For 18 crystals that contain gallium we calculated the density and volume per atom with PBE in VASP, and the table collects those values. Keep in mind that the mean atomic mass comes from the formula, not from the calculations.

| crystal | structure | density (g/cm³) | volume per atom (Å³) | mean atomic mass (u) |
|---|---|---|---|---|
| GaH6 | Pm-3m | 1.32 | 13.7 | 11 |
| GaCo | rock salt | 7.68 | 13.9 | 64 |
| Be4Ga2C | P4mm | 3.16 | 14.1 | 27 |
| Zn2Ga2O3 | P3m1 | 5.10 | 14.8 | 45 |
| Ga3P | P4/mmm | 5.62 | 17.7 | 60 |
| Ga2P3 | R-3c | 3.72 | 20.8 | 46 |
| Ti2Ga3 | Pm-3m | 4.65 | 21.8 | 61 |
| Ga2BSb3 | P-6m2 | 6.30 | 22.7 | 86 |
| Ga3As2P | Cc | 4.74 | 22.8 | 65 |
| GaSb | CsCl type | 6.75 | 23.5 | 96 |
| Al5GaAs6 | Pm | 3.83 | 23.6 | 55 |
| GaAl3As4 | P-4m2 | 3.96 | 23.6 | 56 |
| GaInAs2 | Ima2 | 5.21 | 26.7 | 84 |
| Ga2SnSe3 | P4mm | 5.03 | 27.2 | 83 |
| Ga2PdTe3 | R-3m | 6.33 | 27.5 | 105 |
| GaTl2 | P6/mmm | 9.30 | 28.5 | 159 |
| GaSb2 | rutile | 5.87 | 29.6 | 104 |
| GaIn3SbN | P-6m2 | 4.14 | 36.7 | 92 |

Now compare mean atomic mass with density: crystals with a higher mean atomic mass mostly have a higher density too. If you compare GaIn3SbN with Ga3P, it goes against the trend. GaIn3SbN has the higher mean atomic mass (92 u against 60 u), and still its density (4.14 g/cm³) is lower than that of Ga3P (5.62 g/cm³). Here the extra room wins. GaIn3SbN has a volume per atom of 36.7 Å³ against 17.7 Å³ for Ga3P, and that is why it ends up less dense despite its heavier atoms. Among these crystals, GaTl2 has the highest density, 9.30 g/cm³, while GaH6 has the lowest, 1.32 g/cm³.